### Results on minimum direct gap, formation energy and mean nearest-neighbour distance for crystals that contain chlorine

For 8 crystals that contain chlorine, the minimum direct gap, formation energy and mean nearest-neighbour distance have been calculated with r2SCAN, using the unnamed code. The results are collected in the table below.

| crystal | structure | minimum direct gap (eV) | formation energy (eV/atom) | mean nearest-neighbour distance (Å) |
|---|---|---|---|---|
| CuAgCl2 | P3m1 | 0.618 | −0.5638 | 2.3527 |
| CdHClO | P6_3mc | 3.117 | −1.2861 | 1.7297 |
| LiAgCl2 | Pmn2_1 | 2.874 | −1.3327 | 2.4052 |
| Cd3Br2Cl2F2 | Fmmm | 2.950 | −1.5205 | 2.3781 |
| K2LuAgCl6 | Fm-3m | 4.563 | −2.0582 | 2.8040 |
| K4BrCl3 | R-3m | 5.231 | −2.1952 | 3.1728 |
| Th2BrN2Cl | P2_1/m | 3.150 | −2.3673 | 2.6429 |
| Li2ClF | P3m1 | 5.926 | −2.5025 | 1.9853 |

The largest minimum direct gap in the table belongs to Li2ClF (5.926 eV), the smallest to CuAgCl2 (0.618 eV). A higher formation energy is, for the most part, accompanied by a smaller minimum direct gap. One departure from the trend concerns CdHClO and LiAgCl2. With a formation energy of −1.2861 eV/atom, CdHClO lies above LiAgCl2 at −1.3327 eV/atom, but its minimum direct gap, 3.117 eV, is larger than that of LiAgCl2, 2.874 eV.